## Band gap and ionisation energy of films that contain silicon

Listed here are 10 films that contain silicon together with their band gap and ionisation energy, each obtained from an SCAN calculation in VASP. All structures used here had first been relaxed with r2SCAN.

<table>
<tr><th>crystal</th><th>crystal structure</th><th>film</th><th>band gap (eV)</th><th>ionisation energy (eV)</th></tr>
<tr><td>Si3Sn(100)</td><td>P2/m</td><td>17.1 Å, H-capped</td><td>0.6</td><td>4.48</td></tr>
<tr><td>SiSn(100)</td><td>Imm2</td><td>8.4 Å, H-capped</td><td>1.3</td><td>4.70</td></tr>
<tr><td>SiGe(010)</td><td>Ama2</td><td>11.1 Å, H-capped</td><td>1.3</td><td>4.93</td></tr>
<tr><td>GeSiC2(100)</td><td>P-4m2</td><td>4.7 Å, H-capped</td><td>3.0</td><td>5.06</td></tr>
<tr><td>Si4GeSn(11-20)</td><td>P3m1</td><td>4.0 Å, H-capped</td><td>2.3</td><td>5.23</td></tr>
<tr><td>SiC(110)</td><td>zinc blende</td><td>4.6 Å, H-capped</td><td>3.1</td><td>5.43</td></tr>
<tr><td>Si3Ge(110)</td><td>Pmma</td><td>6.9 Å, H-capped</td><td>2.1</td><td>5.61</td></tr>
<tr><td>Ge2SiN4(010)</td><td>P2_1/m</td><td>6.0 Å</td><td>1.6</td><td>6.42</td></tr>
<tr><td>SiO2(110)</td><td>C222_1</td><td>8.8 Å</td><td>3.3</td><td>7.34</td></tr>
<tr><td>SiGeO4(100)</td><td>Cmmm</td><td>9.1 Å</td><td>3.2</td><td>8.19</td></tr>
</table>

Where the band gap is larger, the ionisation energy is mostly higher as well. GeSiC2(100) goes against this trend. Its band gap is larger than that of Ge2SiN4(010), 3.0 eV against 1.6 eV. Yet its ionisation energy is lower, 5.06 eV against 6.42 eV. Among the 3 crystals that contain tin, the band gap averages 1.4 eV, while the others average 2.5 eV.